This table contains calculated change in volume per atom and distance to the site's neighbours for 8 antimony-doped crystals. Method: SevenNet-0. Code: SevenNet 0.13.0.

```
crystal    crystal structure                      defect  change in volume (%)  mean distance to neighbours (Å)
Si3GeO8                   C2  Sb-doped, cell of 24 atoms                   6.3                            1.985
SiGeN2O                   Cm  Sb-doped, cell of 30 atoms                   4.5                            2.016
HfNi2Si2              I4/mmm  Sb-doped, cell of 25 atoms                   3.4                            2.484
Be3CdSeS3               P3m1  Sb-doped, cell of 32 atoms                   1.5                            2.331
SiGe3                   P3m1  Sb-doped, cell of 36 atoms                   1.3                            2.619
Pb2SeS                  R-3m  Sb-doped, cell of 28 atoms                   1.1                            3.140
Si                   diamond  Sb-doped, cell of 54 atoms                   0.9                            2.566
SnSeS                   Imma  Sb-doped, cell of 24 atoms                   0.2                            2.675
```

Of the crystals listed, Sb-doped Si3GeO8 has the largest change in volume per atom (6.3 %) and Sb-doped SnSeS the smallest (0.2 %). Crystals with a larger distance to the site's neighbours tend to have a smaller change in volume per atom. The trend does not hold for Sb-doped HfNi2Si2 relative to Sb-doped Be3CdSeS3: distance to the site's neighbours 2.484 Å against 2.331 Å, change in volume per atom 3.4 % against 1.5 %. The crystal with the larger distance to the site's neighbours thus has the larger change in volume per atom. The 3 crystals that contain germanium have a mean change in volume per atom of 4.0 %, the remaining ones 1.4 %.